Longitudinal speed of sound, minimum optical phonon frequency, maximum zone-centre phonon frequency without LO shift and Debye temperature across crystals of space group Immm, as calculated

Each of the 13 crystals of space group Immm in this table has its longitudinal speed of sound, minimum optical phonon frequency, maximum zone-centre phonon frequency without LO shift and Debye temperature from a PET-OMat-S calculation run in UPET 0.3.1.

| crystal | longitudinal speed of sound (km/s) | min. optical phonon at Γ (cm⁻¹) | max. phonon at Γ, no LO shift (cm⁻¹) | elastic Debye temperature (K) |
|---|---|---|---|---|
| PdW2B2 | 5.6 | 133.1 | 797.08 | 427.1 |
| ReW3 | 5.1 | 79.4 | 200.89 | 360.0 |
| Ti2VC3 | 9.9 | 220.6 | 670.93 | 913.3 |
| VCu2 | 5.4 | 140.9 | 262.76 | 382.2 |
| CuAgAu2Sn2 | 3.2 | 42.8 | 149.63 | 178.1 |
| Y2Se3 | 3.9 | 59.0 | 196.87 | 232.6 |
| CoNi4Si10 | 6.5 | 87.0 | 394.01 | 433.2 |
| CoPt2Si6 | 5.1 | 84.7 | 395.63 | 276.8 |
| Hf3Ti2N5 | 6.4 | 107.9 | 551.26 | 546.0 |
| Pb5SeS4 | 3.3 | 12.2 | 216.18 | 201.1 |
| Sc2InN3 | 7.7 | 137.4 | 533.26 | 648.4 |
| AlMo3 | 6.2 | 150.4 | 351.05 | 428.7 |
| NiCuAu2Sn2 | 3.4 | 47.3 | 178.25 | 195.8 |

The highest longitudinal speed of sound in the table belongs to Ti2VC3, at 9.9 km/s, and the lowest longitudinal speed of sound to CuAgAu2Sn2, at 3.2 km/s. In most rows, Debye temperature and longitudinal speed of sound move together: a higher Debye temperature usually comes with a higher longitudinal speed of sound. One pair that goes against it is Hf3Ti2N5 and CoNi4Si10. Although Hf3Ti2N5 has the higher Debye temperature, 546.0 K compared with 433.2 K, its longitudinal speed of sound of 6.4 km/s is lower than the 6.5 km/s of CoNi4Si10.